Maximum zone-centre phonon frequency without LO shift, density of states near the Fermi level and density of crystals of space group P4/mmm from calculation

The following table summarizes the maximum zone-centre phonon frequency without LO shift, density of states near the Fermi level and density calculated for 9 crystals of space group P4/mmm, where every calculation used PBEsol in the unnamed code.

```
crystal     max. phonon at Γ, no LO shift (cm⁻¹)  DOS within 0.2 eV of the Fermi level (states/eV per atom)  density (g/cm³)
Ta2CuW                                     195.6                                                      0.859             16.2
Nb5V4W                                     250.3                                                      1.584              9.1
ZrTaGe2                                    289.6                                                      0.511              9.3
La4BiSbS4                                  308.0                                                      0.741              5.7
Ti2PtRh                                    308.3                                                      1.204             10.9
ZrZn4As2P2                                 366.6                                                      0.184              5.4
Al4CuRh5                                   405.7                                                      0.303              8.8
SrAgO2                                     564.2                                                      0.155              6.5
ZrHfTi2N4                                  635.1                                                      0.396              8.3
```

The density of states near the Fermi level tends to decrease as the maximum zone-centre phonon frequency without LO shift increases, so that crystals whose maximum zone-centre phonon frequency without LO shift is higher mostly show a lower density of states near the Fermi level. Not all pairs follow the trend. For Ti2PtRh, the maximum zone-centre phonon frequency without LO shift is higher than for ZrTaGe2 (308.3 cm⁻¹ against 289.6 cm⁻¹), while the density of states near the Fermi level of Ti2PtRh (1.204 states/eV per atom) is higher than that of ZrTaGe2 (0.511 states/eV per atom). Averaged over the 3 crystals that contain zirconium, the density of states near the Fermi level is 0.364 states/eV per atom, compared with 0.808 states/eV per atom for the others. Of all entries, Nb5V4W shows the highest density of states near the Fermi level, 1.584 states/eV per atom, and SrAgO2 the lowest, 0.155 states/eV per atom.